# Calculated net spin moment per atom and density of states near the Fermi level of films with (110) faces

The net spin moment per atom and density of states near the Fermi level below were calculated for 13 films with (110) faces with PBE, using FLEUR MaX-R8.1. All crystal structures had first been relaxed with PBEsol.

| crystal | crystal structure | film | net moment per atom (μB) | DOS within 0.2 eV of the Fermi level (states/eV per atom) |
|---|---|---|---|---|
| FeCo(110) | CsCl type | 11.9 Å | 2.22 | 0.6 |
| Fe2PdPt(110) | Pmmm | 6.5 Å | 1.71 | 0.8 |
| FePd(110) | P4/mmm | 9.4 Å | 1.69 | 0.9 |
| FeNi(110) | P4/mmm | 10.5 Å | 1.68 | 0.8 |
| FePt(110) | P4/mmm | 11.4 Å | 1.65 | 0.9 |
| MnZn(110) | CsCl type | 10.4 Å | 1.56 | 0.8 |
| Fe2CoMo(110) | – | 8 Å, Mo at the surface | 1.34 | 1.2 |
| Hf2Fe3Co5(110) | – | 10 Å, Hf at the surface | 1.32 | 0.7 |
| AlFeCo2(110) | – | 8 Å, Al at the surface | 1.23 | 0.6 |
| MnNi2Sb(110) | Heusler | 4.2 Å | 1.19 | 0.8 |
| Nb2CrFe(110) | P4/mmm | 8.6 Å | 0.35 | 0.9 |
| Co3Ni2Si10(110) | – | 10 Å, Ni at the surface | 0.04 | 0.5 |
| Nb2Cr3Co5(110) | – | 9 Å, Nb at the surface | 0.00 | 1.3 |

In this table, net spin moment per atom and density of states near the Fermi level show no clear relation. The 9 crystals that contain iron have a mean net spin moment per atom of 1.47 μB. The others average 0.70 μB. Of all entries, FeCo(110) has the largest net spin moment per atom (2.22 μB) and Nb2Cr3Co5(110) the smallest (0.00 μB). For Fe2CoMo(110) and Hf2Fe3Co5(110), net spin moment per atom is nearly equal (1.34 μB against 1.32 μB), while density of states near the Fermi level differs clearly (1.2 states/eV per atom against 0.7 states/eV per atom).